Surface energy, mean nearest-neighbour distance, work function and net spin moment per atom across a set of films that contain manganese

We have now calculated the surface energy, mean nearest-neighbour distance, work function and net spin moment per atom for 9 films that contain manganese, using PBE in GPAW, and the results are collected in the table.

| crystal | crystal structure | film | surface energy (J/m²) | mean nearest-neighbour distance (Å) | work function (eV) | net moment per atom (μB) |
|---|---|---|---|---|---|---|
| MnB2(11-20) | P6/mmm | 4.5 Å | 2.450 | 1.877 | 5.584 | 0.671 |
| NbMnB2(010) | Amm2 | 9.6 Å | 3.332 | 2.004 | 4.285 | 0.490 |
| LiMnS2(11-20) | R-3m | 3.5 Å | 0.338 | 2.311 | 4.827 | 1.000 |
| CsMn2P2(101) | I4/mmm | 7.4 Å | 0.745 | 2.514 | 3.616 | 0.978 |
| MgMnGe(100) | P4/nmm | 9.7 Å | 1.321 | 2.566 | 4.220 | 0.802 |
| KMnP(100) | P4/nmm | 5.7 Å | 0.665 | 2.586 | 2.843 | 0.846 |
| YMnAs2(100) | P4/nmm | 5.8 Å | 1.206 | 2.619 | 3.958 | 0.543 |
| MnTe(11-20) | NiAs type | 6.3 Å | 0.464 | 2.704 | 4.487 | 2.047 |
| MnBi(10-10) | NiAs type | 11.2 Å | 0.656 | 2.816 | 4.277 | 1.778 |

None of the other crystals reaches the net spin moment per atom of MnTe(11-20), which is 2.047 μB, and none goes below that of NbMnB2(010), which is 0.490 μB. On the whole, the net spin moment per atom goes down as the surface energy goes up, although some crystals may not fit the trend. MnB2(11-20) and YMnAs2(100) go against this. The surface energy of MnB2(11-20) is higher (2.450 J/m² versus 1.206 J/m²), but its net spin moment per atom, 0.671 μB, is larger than the 0.543 μB of YMnAs2(100). The surface energy barely separates KMnP(100) from MnBi(10-10), at 0.665 J/m² and 0.656 J/m², while the net spin moment per atom does, at 0.846 μB and 1.778 μB.